**Table of mean nearest-neighbour distance, Debye temperature and maximum zone-centre phonon frequency without LO shift for crystals of three elements**

Listed here are 16 crystals of three elements together with their mean nearest-neighbour distance, Debye temperature and maximum zone-centre phonon frequency without LO shift. All values were obtained from PET-OMat-S calculations carried out in UPET 0.3.1.

| crystal | structure | mean nearest-neighbour distance (Å) | elastic Debye temperature (K) | max. phonon at Γ, no LO shift (cm⁻¹) |
|---|---|---|---|---|
| VIr3O8 | Cmmm | 1.9674 | 477.8 | 723.13 |
| Hf3VB4 | Pm | 2.1231 | 547.0 | 716.49 |
| TaNbC | P-3m1 | 2.1941 | 406.2 | 625.72 |
| RbNbN2 | R-3m | 2.3449 | 490.8 | 617.77 |
| Ti2SiN | R-3m | 2.2430 | 429.1 | 587.43 |
| Sc5In3N8 | Pmm2 | 2.2575 | 628.5 | 581.98 |
| Pt3IrSi4 | Pm | 2.4222 | 341.8 | 422.55 |
| PdRuSi2 | Pmn2_1 | 2.4271 | 480.9 | 421.19 |
| Ru4SbP | P4mm | 2.3776 | 326.7 | 410.83 |
| CsZr2P2 | I4/mmm | 2.8986 | 172.8 | 325.65 |
| YAlPt | P-62m | 2.7799 | 246.7 | 287.31 |
| Co2Ni3Pd | P3m1 | 2.4758 | 449.6 | 286.00 |
| CoCuRu2 | P-6m2 | 2.5488 | 459.3 | 280.13 |
| Pb7Te2S5 | C2/m | 3.0141 | 188.5 | 203.85 |
| GePbCl4 | R-3m | 2.8810 | 141.1 | 180.65 |
| Hg5Te4S | I4/mmm | 2.8908 | 142.4 | 153.32 |

In most cases, a crystal with a higher maximum zone-centre phonon frequency without LO shift than another has the smaller mean nearest-neighbour distance of the two. Compared with CoCuRu2, CsZr2P2 has a higher maximum zone-centre phonon frequency without LO shift (325.65 cm⁻¹ versus 280.13 cm⁻¹) but a larger mean nearest-neighbour distance (2.8986 Å versus 2.5488 Å), contrary to the general pattern. Among these crystals, VIr3O8 shows the highest maximum zone-centre phonon frequency without LO shift (723.13 cm⁻¹), while Hg5Te4S shows the lowest (153.32 cm⁻¹). Separating the 3 crystals that contain nitrogen from the rest gives mean maximum zone-centre phonon frequency without LO shift values of 595.73 cm⁻¹ and 387.45 cm⁻¹ respectively.